# Crystals that contain iridium, with calculated density, formation energy and mean nearest-neighbour distance

This entry gives density, formation energy and mean nearest-neighbour distance for 14 crystals that contain iridium. The values come from PBEsol calculations in VASP 6.6.1.

| crystal | structure | density (g/cm³) | formation energy (eV/atom) | mean nearest-neighbour distance (Å) |
|---|---|---|---|---|
| CuPtIr | half-Heusler | 16.466 | 0.63 | 2.45 |
| TaCoNiIr | Pmmm | 15.892 | -0.44 | 2.60 |
| AlCuIr2 | P4/mmm | 15.123 | -0.36 | 2.57 |
| Ir4SiGe3 | Pm | 13.957 | -0.43 | 2.46 |
| BaHfIr6Si4 | P6/mmm | 13.426 | -0.62 | 2.54 |
| Co4CuIrWMo | Pm | 13.423 | -0.05 | 2.50 |
| Al2CuPt2Ir | P-4m2 | 11.650 | -0.25 | 2.51 |
| Ir3RuO8 | R-3 | 11.642 | -0.90 | 1.98 |
| CoIr3Si4 | Pm | 11.635 | -0.70 | 2.36 |
| Mn6PdIr | P-6m2 | 11.524 | -0.12 | 2.40 |
| NiPt2IrSi4 | Pm | 11.187 | -0.72 | 2.38 |
| Ni2Ir2SiGe3 | Pm | 11.112 | -0.45 | 2.37 |
| Cu5Ir | R-3m | 10.978 | 0.43 | 2.38 |
| CsRb3CuIrC4 | P3m1 | 4.404 | 0.24 | 2.17 |

No clear trend connects mean nearest-neighbour distance with formation energy for these crystals. The formation energy of CuPtIr is 0.63 eV/atom, the highest here. The formation energy of Ir3RuO8 is -0.90 eV/atom, the lowest here. The mean nearest-neighbour distance is almost equal for CuPtIr (2.45 Å) and Ir4SiGe3 (2.46 Å). The formation energy is not: 0.63 eV/atom against -0.43 eV/atom.